### Formation energy, mean nearest-neighbour distance and density of crystals that contain gold

The table lists 15 crystals that contain gold together with their formation energy, mean nearest-neighbour distance and density, as calculated with MS-PBEl in VASP 6.6.1. The mean atomic mass is not a calculated result. It follows directly from the formula.

```
crystal            structure  mean atomic mass (u)  formation energy (eV/atom)  mean nearest-neighbour distance (Å)  density (g/cm³)
NaSr2AuO4             P4/mmm                    57                      -1.785                                2.216            6.236
AuSi4                   Ccce                    62                       0.294                                2.441            6.474
Sr2CuAuO4               C2/m                    62                      -1.542                                2.104            6.643
Sr2AgAuO4               C2/m                    68                      -1.494                                2.182            6.970
YAuO2               P6_3/mmc                    79                      -2.224                                2.086            7.867
AuGe4                   Ccce                    97                       0.089                                2.626            8.658
AuSn4                   Ccce                   134                      -0.125                                2.869            8.866
LaAuO3      cubic perovskite                    77                      -1.343                                2.244            8.948
In4AuPd               P4/mmm                   127                      -0.381                                2.783            9.354
In7Au4Sb               P-43m                   143                      -0.285                                2.847            9.931
AlGa2Au3O6              C2/m                    71                      -1.327                                1.988            9.935
In3Au2                 P-3m1                   148                      -0.217                                2.809           10.718
AgAu3                   Pmm2                   175                      -0.034                                2.827           17.014
CuAu3                   Pmm2                   164                      -0.006                                2.765           17.125
Au3Pd                   Pmm2                   174                      -0.050                                2.806           17.599
```

Of the crystals in the table, Au3Pd has the highest density, at 17.599 g/cm³, and NaSr2AuO4 the lowest, at 6.236 g/cm³. On the whole, the mean atomic mass follows the density upward, although some crystals may not fit the trend. AlGa2Au3O6 and AuSn4 go against this. The density of AlGa2Au3O6 is higher (9.935 g/cm³ versus 8.866 g/cm³), but its mean atomic mass, 71 u, is lower than the 134 u of AuSn4. The lower density of AuSn4 comes entirely from how much space its atoms need. Its volume per atom is 25.17 Å³, against 11.88 Å³ for AlGa2Au3O6, which outweighs the heavier atoms of AuSn4. The 3 crystals that contain strontium have a mean density of 6.616 g/cm³, compared with 11.041 g/cm³ for the rest. For AuSi4 6.474 g/cm³, AuGe4 8.658 g/cm³, AuSn4 8.866 g/cm³, with one element swapped for the next one down the group, the density increases step by step.